**Point defects in crystals that contain germanium and their maximum atomic spin moment and gap between filled and empty levels**

Set out below are the maximum atomic spin moment and gap between filled and empty levels of 7 point defects in crystals that contain germanium. Every value was calculated with VASP 6.6.1, using HSE06. All structures had been relaxed beforehand at the PBEsol level.

\begin{tabular}{lrrrr}
\hline
crystal & crystal structure & defect & max. spin moment of an atom (μB) & gap between filled and empty levels (eV) \\
\hline
GeO2 & P3\_221 & 16.7\% Bi & 0.29 & 1.6 \\
Si2GeSn3N8 & C2 & Sn vacancy (site 2 of 2), cell of 27 atoms & 0.59 & 0.8 \\
GeSb2Te3S & – & Sb-on-S antisite, sheet, cell of 28 atoms & 0.12 & 0.0 \\
Ge & P6\_3/mmc & Ge vacancy, +1.5\% biaxial strain in the (0001) plane, cell of 35 atoms & 0.00 & 0.2 \\
Si2GeN4 & P2\_1/m & 25\% Sb & 0.30 & 0.7 \\
Si3Ge3N8 & Pm & In-doped, cell of 28 atoms & 0.24 & 0.0 \\
SiGe7 & P3m1 & Mn-doped, cell of 32 atoms & 3.87 & 0.0 \\
\hline
\end{tabular}

The gap between filled and empty levels does not appear to follow the maximum atomic spin moment in any consistent way here.